### Values of substitution energy and change in volume per atom in tin-doped crystals that contain antimony

Below are calculated substitution energy and change in volume per atom for 15 tin-doped crystals that contain antimony. The values come from PET-MAD-S 1.6 calculations run in UPET.

| crystal | crystal structure | defect | substitution energy (eV) | change in volume (%) |
|---|---|---|---|---|
| ZnSiSb2 | R3m | Sn-doped, cell of 52 atoms | -0.494 | 0.954 |
| CdAgSb | half-Heusler | Sn-doped, cell of 24 atoms | 0.068 | -0.327 |
| ZnGeSb2 | I-42d | Sn-doped, cell of 32 atoms | 0.490 | 0.009 |
| GaInSb2 | R3m | Sn-doped, cell of 28 atoms | 0.495 | 0.415 |
| Al2GaInSb4 | Amm2 | Sn-doped, cell of 32 atoms | 0.510 | 1.350 |
| In3Sb2P | P3m1 | Sn-doped, cell of 24 atoms | 0.511 | 0.607 |
| In7Sb3As4 | C2 | Sn-doped, cell of 28 atoms | 0.547 | 0.491 |
| Ga3InSb4 | P-43m | Sn-doped, cell of 32 atoms | 0.583 | 1.568 |
| Ga2InSb2As | P3m1 | Sn-doped, cell of 24 atoms | 0.595 | 2.475 |
| Ti3Sb | Pm-3n | Sn-doped, cell of 32 atoms | 0.622 | 0.167 |
| AlIn2SbAs2 | Imm2 | Sn-doped, cell of 30 atoms | 0.628 | 0.378 |
| AlGaSbP | I2_12_12_1 | Sn-doped, cell of 32 atoms | 0.888 | 1.488 |
| In2SbP | R3m | Sn-doped, cell of 28 atoms | 0.922 | -0.081 |
| CaCuSb | P6_3/mmc | Sn-doped, cell of 24 atoms | 1.168 | -0.733 |
| Al2SbAs | P-4m2 | Sn-doped, cell of 32 atoms | 2.071 | 1.628 |

In the table, Sn-doped ZnSiSb2 has the lowest substitution energy, -0.494 eV, and Sn-doped Al2SbAs the highest, 2.071 eV. Sorting by substitution energy leaves the change in volume per atom without a recognizable pattern. Crystals that contain aluminium, 4 in total, average 1.024 eV in substitution energy. The remaining crystals average 0.501 eV. All defects are neutral. Energies refer to exchange of atoms with the pure elements.